Below are the mean nearest-neighbour distance, surface energy and work function of 12 films with (11-20) faces, as calculated using PBEsol in GPAW.

```
crystal           crystal structure   film  mean nearest-neighbour distance (Å)  surface energy (J/m²)  work function (eV)
CaSiGe(11-20)                   R3m  7.8 Å                               2.5908                    1.0                 3.2
SrGaCu2(11-20)                 R-3m  8.4 Å                               2.5761                    1.1                 3.6
ZrTaC2(11-20)                  R-3m  9.6 Å                               2.1702                    3.6                 3.7
HfC(11-20)                   P6_3mc  7.6 Å                               2.1726                    0.3                 3.8
Ni2BiAs(11-20)                P-6m2  3.8 Å                               2.3622                    0.6                 4.1
RuMo(11-20)                 WC type  9.6 Å                               2.5841                    3.0                 4.3
MoN(11-20)                  WC type  5.7 Å                               2.0724                    2.2                 4.4
In3Pd2(11-20)                 P-3m1  4.5 Å                               2.7646                    1.0                 4.5
Si3GeSnC3(11-20)               P3m1  6.7 Å                               1.9423                    1.2                 4.5
CoNi(11-20)                    R-3m  6.1 Å                               2.3584                    2.8                 4.6
Co2NiSi6(11-20)               P-3m1  7.5 Å                               2.2946                    1.8                 5.1
ZnCuS2(11-20)                  P3m1  7.3 Å                               2.2147                    0.5                 5.9
```

For this set of crystals, knowing the surface energy gives little guide to the mean nearest-neighbour distance. The highest surface energy belongs to ZrTaC2(11-20) (3.6 J/m²) and the lowest to HfC(11-20) (0.3 J/m²).